Results for crystals of space group Cm: mean nearest-neighbour distance and density

The following table holds mean nearest-neighbour distance and density of 14 crystals of space group Cm, as computed with r2SCAN in the unnamed plane-wave code.

```
crystal,mean nearest-neighbour distance (Å),density (g/cm³)
Si9GeC2,2.0795,2.916
VW2SiGe5,2.6201,10.258
Ga5InN6,1.9557,6.305
NaLaZrHfO6,2.1405,6.540
Zn2SeS,2.3632,4.759
SrCa5Li3Pt3,2.7654,4.347
Ta5NbN6,2.0794,13.151
YAlInN3,2.0145,5.261
Ti3VSi8,2.4740,4.202
Ga4Bi2AsP,2.4867,6.285
GaCd2AgSeS3,2.4001,4.947
AlGa4Sb3As2,2.5370,5.175
GaB5Sb5As,2.2395,5.933
Sr3Cu2PbO6,2.1327,6.559
```

Among these crystals, SrCa5Li3Pt3 shows the largest mean nearest-neighbour distance (2.7654 Å), while Ga5InN6 shows the smallest (1.9557 Å). For this set, knowing the mean nearest-neighbour distance tells us little about the density. The mean nearest-neighbour distance hardly separates Si9GeC2 (2.0795 Å) from Ta5NbN6 (2.0794 Å). The density does, with 2.916 g/cm³ against 13.151 g/cm³.